For 9 crystals of space group P3m1 I give here the minimum direct gaps. The values come from my own calculations with SCAN, run in GPAW 26.7.0. The structures used here had been relaxed beforehand with PBEsol, not with the method of the calculations themselves. I did not calculate the mean atomic mass: it follows from the formula alone.

| crystal | minimum direct gap (eV) | mean atomic mass (u) |
|---|---|---|
| MgHg2SeS2 | 0.2 | 95 |
| Cd8Te5S3 | 0.4 | 102 |
| YInN2 | 1.1 | 58 |
| ZnCdSe2 | 1.2 | 84 |
| TiSiC2 | 1.2 | 25 |
| ScInN2 | 1.8 | 47 |
| LaAlO3 | 3.3 | 43 |
| YScO3 | 4.6 | 36 |
| LaYO3 | 4.9 | 55 |

No crystal here exceeds the minimum direct gap of LaYO3, which is 4.9 eV, and none falls below that of MgHg2SeS2, which is 0.2 eV. A higher mean atomic mass mostly goes with a smaller minimum direct gap in this table. Compare LaYO3 and TiSiC2. Although the mean atomic mass of LaYO3 (55 u) is higher than that of TiSiC2 (25 u), the minimum direct gap of LaYO3 (4.9 eV) is larger than that of TiSiC2 (1.2 eV). Taking only the 3 crystals that contain oxygen, I get a mean minimum direct gap of 4.3 eV. For the rest the mean is 1.0 eV.